Calculations with PBEsol, run in VASP 6.6.1, provide the c-axis Drude plasma energy, product of resistivity and mean free path and formation energy of the 8 crystals of two elements listed below.

| crystal | c-axis Drude plasma energy (eV) | resistivity × mean free path (×10⁻¹⁶ Ω m²) | formation energy (eV/atom) |
|---|---|---|---|
| Al3Ru2 (I4/mmm) | 2.956 | 16.8 | -0.6791 |
| TaNi (P4/nmm) | 4.141 | 10.2 | -0.2525 |
| SrAg5 (P6/mmm) | 8.039 | 11.4 | -0.1750 |
| Ta2Be (I4/mcm) | 5.196 | 10.4 | -0.1481 |
| Na2Zn (I4/mcm) | 6.930 | 15.2 | 0.0648 |
| Co3Cu (P4/mmm) | 5.867 | 6.2 | 0.0980 |
| CuAg (WC type) | 8.639 | 7.8 | 0.1305 |
| ScC2 (P6/mmm) | 7.888 | 7.0 | 0.2862 |

A higher formation energy is usually accompanied by a smaller product of resistivity and mean free path in this table. Not every pair follows the trend. Na2Zn, whose formation energy is higher than that of TaNi (0.0648 eV/atom versus -0.2525 eV/atom), has a product of resistivity and mean free path of 15.2 ×10⁻¹⁶ Ω m², which is larger than the 10.2 ×10⁻¹⁶ Ω m² found for TaNi. The formation energy is highest for ScC2, with 0.2862 eV/atom, and lowest for Al3Ru2, with -0.6791 eV/atom.